Crystals that contain silicon compared by maximum zone-centre phonon frequency without LO shift and minimum optical phonon frequency

Calculations with PET-OMAD-S in UPET 0.3.1 supplied the maximum zone-centre phonon frequency without LO shift and minimum optical phonon frequency shown for the 9 crystals that contain silicon in this table. No calculation lies behind the mean atomic mass, which is determined by the composition given in the formula.

| crystal | max. phonon at Γ, no LO shift (cm⁻¹) | min. optical phonon at Γ (cm⁻¹) | mean atomic mass (u) |
|---|---|---|---|
| SiPb9 (R3m) | 254 | 12 | 189.3 |
| Ag6SiSb (Pmm2) | 176 | 43 | 99.6 |
| La2Sc2SiPb (I4mm) | 244 | 59 | 100.5 |
| Ti2Ta2NbSi5 (R3m) | 400 | 77 | 69.1 |
| Si4GePbN8 (R3m) | 858 | 134 | 36.0 |
| ZrSiC2 (R3m) | 756 | 142 | 35.8 |
| Mo3Si (Pm-3n) | 340 | 149 | 79.0 |
| NbSi2 (P6_222) | 376 | 149 | 49.7 |
| HfSi2 (I4/mmm) | 293 | 184 | 78.2 |

No crystal here exceeds Si4GePbN8 in maximum zone-centre phonon frequency without LO shift, and none falls below Ag6SiSb, whose value of 176 cm⁻¹ compares with 858 cm⁻¹ for Si4GePbN8. Sorting the table by maximum zone-centre phonon frequency without LO shift shows the mean atomic mass changing in the opposite direction in most cases, if not in all. Among the crystals that break the pattern are SiPb9 and Ag6SiSb, where a higher maximum zone-centre phonon frequency without LO shift for SiPb9 (254 cm⁻¹ against 176 cm⁻¹) goes with a higher mean atomic mass (189.3 u against 99.6 u).